**Electron affinity and band gap across films that contain aluminium**

Below are electron affinity and band gap of 21 films that contain aluminium. All values come from LDA calculations in CP2K 2026.2.

| crystal | crystal structure | film | electron affinity (eV) | band gap (eV) |
|---|---|---|---|---|
| GaAlP2(100) | P-4m2 | 5.8 Å | 5.33 | 0.332 |
| AlGa2In2As5(010) | Cm | 6.1 Å | 4.88 | 0.226 |
| AlInCu2O4(010) | C2/m | 7.5 Å | 4.59 | 0.267 |
| AlInAs2(11-20) | P3m1 | 6.2 Å | 4.52 | 0.862 |
| AlBSb2(11-20) | R3m | 8.1 Å | 4.52 | 0.416 |
| Al4Ga3In2N9(010) | – | 14 Å, In at the surface | 4.52 | 0.411 |
| Al2InSbAs2(100) | Imm2 | 10.5 Å | 4.46 | 0.552 |
| AlB2N3(010) | Cm | 4.0 Å | 4.45 | 1.028 |
| Al2Ge2O7(001) | C2/c | 13.7 Å | 4.42 | 3.656 |
| AlGaCu2O4(10-10) | P-3m1 | 10.1 Å | 4.39 | 0.932 |
| AlBBiAs(11-20) | R3m | 7.9 Å | 4.34 | 0.535 |
| AlP(10-10) | wurtzite | 6.7 Å | 4.11 | 1.779 |
| AlSb(110) | zinc blende | 4.4 Å | 3.87 | 1.468 |
| GaAlN2(11-20) | – | 8 Å, Ga at the surface | 3.76 | 2.079 |
| AlIn3As4(010) | Cm | 4.2 Å | 3.74 | 1.560 |
| Sc2AlN3(100) | C2/m | 9.2 Å | 3.72 | 0.619 |
| YSc2AlN4(11-20) | R3m | 4.7 Å | 2.68 | 1.157 |
| Sc2Al3N5(001) | – | 10 Å, Sc at the surface | 2.60 | 0.298 |
| Al2O3(100) | C2/m | 11.5 Å | 2.56 | 4.598 |
| Sc2Al5Ga3N10(11-20) | – | 8 Å, Sc at the surface | 2.22 | 2.322 |
| AlN(001) | rock salt | 6.1 Å | 1.56 | 3.492 |

- In most cases, the electron affinity decreases as the band gap increases.
- Against this tendency, AlB2N3(010) has a larger band gap than Sc2Al3N5(001) (1.028 eV against 0.298 eV) and still a larger electron affinity (4.45 eV against 2.60 eV).
- The 4 crystals that contain oxygen have a mean band gap of 2.363 eV, the others one of 1.126 eV.
- The largest band gap is found for Al2O3(100) and the smallest band gap for AlGa2In2As5(010), at 4.598 eV and 0.226 eV.